For 11 crystals of space group Amm2, the density, volume per atom and density of states near the Fermi level were calculated with VASP 6.6.1 at the PBE level and are given in the table. The mean atomic mass given in the table is obtained from the formula, not from the calculations.

```
crystal,density (g/cm³),volume per atom (Å³),mean atomic mass (u),DOS within 0.2 eV of the Fermi level (states/eV per atom)
Ga4Bi3As,6.571,30.98,123,0.130
RbB2C6,2.225,14.85,20,0.231
Ta2NbCN2,11.590,11.82,82,0.239
Cu5AgSb2,8.540,16.26,84,0.252
Cu2AuSn,11.098,16.56,111,0.290
YPdC2,6.581,13.84,55,0.339
In3AuAs3P,5.975,27.69,100,0.358
Ba2TiRuO6,6.621,13.03,52,0.381
TiTaSi4,6.434,14.67,57,0.453
CoNiCu4Sn2,9.107,13.89,76,0.572
CaMn5Ir2,9.120,15.91,87,1.039
```

Crystals with a larger volume per atom mostly also have a higher mean atomic mass. The trend is broken by RbB2C6 and Ta2NbCN2. With 14.85 Å³, RbB2C6 has a larger volume per atom than Ta2NbCN2 with 11.82 Å³, but the mean atomic mass of RbB2C6 (20 u) is lower than that of Ta2NbCN2 (82 u). It is known that PBE slightly overestimates volumes compared with measurements. The densities are therefore slightly too low.